This table holds calculated substitution energy and distance to the site's neighbours for 13 point defects in crystals that contain oxygen. The method was PET-MAD-S 1.6, and the program was UPET.

| crystal | crystal structure | defect | substitution energy (eV) | mean distance to neighbours (Å) |
|---|---|---|---|---|
| Sr2TiRuO6 | P4/mmm | Ba-doped, cell of 40 atoms | 0.188 | 2.81 |
| Ti4O5 | I4/m | Cd-doped, cell of 36 atoms | 3.795 | 2.23 |
| TiO2 | I4_1/amd | Hf-doped, −1% biaxial strain in the (001) plane, cell of 30 atoms | -0.889 | 2.04 |
| IrO2 | P4_2/mnm | Sn-doped, cell of 24 atoms | -1.712 | 2.04 |
| LiCuO | I4/mmm | Zn-doped, cell of 36 atoms | 2.163 | 2.03 |
| Ba2LiOsO6 | Fm-3m | Sb-doped, cell of 40 atoms | -0.473 | 2.00 |
| IrRuO4 | Cmmm | Sb-doped, cell of 24 atoms | -1.153 | 1.99 |
| InAgO2 | P6_3/mmc | Ge-doped, cell of 32 atoms | 0.564 | 1.96 |
| RuO2 | P4_2/mnm | Al-doped, cell of 24 atoms | -4.324 | 1.91 |
| SiGe2SnO8 | C2/m | Al-doped, cell of 48 atoms | -2.795 | 1.91 |
| RhO2 | P4_2/mnm | Al-doped, cell of 24 atoms | -4.995 | 1.90 |
| MgZn2CdO4 | Pmm2 | Ga-doped, −3% biaxial strain in the (100) plane, cell of 32 atoms | -2.079 | 1.86 |
| MgZn3CdO5 | R3m | Al-doped, cell of 40 atoms | -5.009 | 1.78 |

At the ends of the distance to the site's neighbours range stand Al-doped MgZn3CdO5, with 1.78 Å, and Ba-doped Sr2TiRuO6, with 2.81 Å. A higher substitution energy tends to go with a larger distance to the site's neighbours, though not without exceptions. The tendency fails for Ge-doped InAgO2 and Sn-doped IrO2: substitution energy 0.564 eV against -1.712 eV, distance to the site's neighbours 1.96 Å against 2.04 Å. The crystal with the higher substitution energy, Ge-doped InAgO2, has the smaller distance to the site's neighbours. For the 3 crystals that contain titanium, the distance to the site's neighbours averages 2.36 Å. The remaining crystals average 1.94 Å.

Energies are given for neutral defects, with the pure elements as the source and sink of atoms.